**Crystals that contain zinc compared by mean nearest-neighbour distance and elastic constant C44**

For this exercise we calculated the mean nearest-neighbour distance and elastic constant C44 of 10 crystals that contain zinc with SevenNet-l3i5, using SevenNet, and collected the results in the table.

| crystal | mean nearest-neighbour distance (Å) | C44 (GPa) |
|---|---|---|
| Mn3ZnCd2Te6 (P312) | 2.933 | 5.92 |
| Zn3AsP (P-6m2) | 2.428 | 12.99 |
| MgZnSe2 (R3m) | 2.512 | 14.10 |
| ZnHgSeS (R3m) | 2.453 | 14.40 |
| ZnCuS2 (P3m1) | 2.297 | 16.54 |
| Zn3Sn2PbP6 (P-4m2) | 2.451 | 33.50 |
| MgZn4Cd3O8 (R-3m) | 2.212 | 42.46 |
| ZnCd4O5 (R-3m) | 2.334 | 42.81 |
| ZnO (zinc blende) | 2.004 | 63.38 |
| ZrZn2GeO6 (R3) | 1.964 | 73.69 |

In most cases, the crystal with the larger mean nearest-neighbour distance has the lower elastic constant C44. A counterexample is found in ZnHgSeS and Zn3AsP: 2.453 Å against 2.428 Å in mean nearest-neighbour distance, so ZnHgSeS has the larger mean nearest-neighbour distance, but 14.40 GPa against 12.99 GPa in elastic constant C44, so its elastic constant C44 is higher. The elastic constant C44 is highest for ZrZn2GeO6, at 73.69 GPa, and lowest for Mn3ZnCd2Te6, at 5.92 GPa.